The table lists the maximum atomic spin moment and maximum gap near the Fermi level of 8 point defects in crystals that contain oxygen, all calculated with r2SCAN+D3(BJ) in the unnamed code. The crystal structures had been relaxed with r2SCAN before these calculations.

\begin{tabular}{lrrrr}
\hline
crystal & crystal structure & defect & max. spin moment of an atom (μB) & max. gap near the Fermi level (eV) \\
\hline
Zr3HfO8 & I-42m & Y-doped, cell of 48 atoms & 0.06 & 4.7 \\
CaSb2O6 & P-31m & Ge-doped, cell of 72 atoms & 0.13 & 3.5 \\
YScSi2O7 & C2 & Si vacancy, cell of 32 atoms & 1.02 & 3.4 \\
CsBe2BO3F2 & R32 & P-doped, cell of 36 atoms & 0.21 & 2.6 \\
MgSc2GeO6 & P2\_1/c & P-doped, cell of 40 atoms & 0.33 & 1.9 \\
NaTi2BiO6 & R3 & Bi-on-Ti antisite (6-fold site), cell of 40 atoms & 0.15 & 1.2 \\
Ba2LaRuO6 & P-1 & S-doped, cell of 40 atoms & 1.79 & 0.9 \\
VS2O8 & R3 & F-doped, cell of 33 atoms & 1.45 & 0.9 \\
\hline
\end{tabular}

Crystals with a larger maximum atomic spin moment mostly have a smaller maximum gap near the Fermi level. The Si vacancy in YScSi2O7 and the Bi-on-Ti antisite in NaTi2BiO6 go against this tendency. The Si vacancy in YScSi2O7 has the larger maximum atomic spin moment (1.02 μB against 0.15 μB), yet its maximum gap near the Fermi level, 3.4 eV, is larger than that of the Bi-on-Ti antisite in NaTi2BiO6, 1.2 eV. No crystal in the table exceeds the maximum atomic spin moment of S-doped Ba2LaRuO6, and none falls below that of Y-doped Zr3HfO8.